## Films with (11-20) faces: band gap and electron affinity

This table lists 12 films with (11-20) faces with their band gap and electron affinity. All values were calculated with SCAN in VASP. These calculations start from structures that had already been relaxed with PBEsol.

```
crystal            crystal structure    film  band gap (eV)  electron affinity (eV)
AlGaIn2N4(11-20)                 R3m   8.3 Å          0.870                   4.498
GeTe(11-20)                      R3m   6.2 Å          0.461                   4.453
GeSn2Te2Se(11-20)               P3m1   8.5 Å          0.648                   4.035
MgGeN2(11-20)                   P3m1  11.2 Å          0.926                   4.030
NaSbTeSe(11-20)                  R3m   6.3 Å          0.712                   3.999
Mg2AsCl(11-20)                   R3m   6.5 Å          0.966                   3.768
CdTe(11-20)                 wurtzite  11.5 Å          1.803                   3.744
SnPbTeS(11-20)                   R3m   8.6 Å          1.002                   3.646
GaInAs2(11-20)                   R3m   4.2 Å          1.766                   3.574
Mg2AsI(11-20)                   P3m1   4.1 Å          1.758                   3.470
ZrSiC2(11-20)                    R3m   9.9 Å          0.991                   2.693
AlN(11-20)                  wurtzite   9.4 Å          3.512                   2.588
```

A larger band gap usually comes with a smaller electron affinity in this table, with some exceptions. For CdTe(11-20) and ZrSiC2(11-20) the tendency is reversed: band gap 1.803 eV against 0.991 eV, electron affinity 3.744 eV against 2.693 eV, so CdTe(11-20) has the larger band gap but the larger electron affinity. Likewise, AlGaIn2N4(11-20) has a larger band gap than GeSn2Te2Se(11-20) (0.870 eV and 0.648 eV, respectively), while its electron affinity is larger than that of GeSn2Te2Se(11-20) (4.498 eV against 4.035 eV). With band gap values of 1.002 eV and 0.991 eV, SnPbTeS(11-20) and ZrSiC2(11-20) are almost alike in this respect. Their electron affinity, however, differs clearly, at 3.646 eV and 2.693 eV.